### Calculated degree of spin polarisation near the Fermi level and density of states near the Fermi level for crystals that contain platinum

This table covers 8 crystals that contain platinum. Its columns hold the degree of spin polarisation near the Fermi level and density of states near the Fermi level, which we obtain from r2SCAN calculations in VASP 6.6.1. PBEsol supplies the relaxed structures on which these calculations rest. The column of mean atomic mass needs no calculation. We read it off the formula.

```
crystal      structure  mean atomic mass (u)  degree of spin polarisation (%)  DOS within 0.2 eV of the Fermi level (states/eV per atom)
Fe2Ni2Pt5Si     P4/mmm                   123                             58.0                                                      0.790
Co2NiPt           Pmmm                    93                             63.3                                                      0.781
Fe2Ni5Pt          Cmmm                    75                             53.5                                                      0.599
FeNi6Pt         P4/mmm                    75                             67.7                                                      0.993
MnFe6Pt         P4/mmm                    73                              2.2                                                      0.465
Fe2Ni4PdPt        Pmmm                    81                             57.2                                                      0.599
MnCoNi3Pt3        P4mm                   109                             41.6                                                      0.602
Co8Pt           I4/mmm                    74                             67.6                                                      0.785
```

Of all entries, FeNi6Pt shows the highest degree of spin polarisation near the Fermi level (67.7 %), while MnFe6Pt shows the lowest degree of spin polarisation near the Fermi level (2.2 %). Crystals with a higher degree of spin polarisation near the Fermi level mostly have a higher density of states near the Fermi level as well. Compare Fe2Ni4PdPt and MnCoNi3Pt3. The degree of spin polarisation near the Fermi level of Fe2Ni4PdPt is higher, 57.2 % against 41.6 %, but its density of states near the Fermi level is lower: 0.599 states/eV per atom against 0.602 states/eV per atom.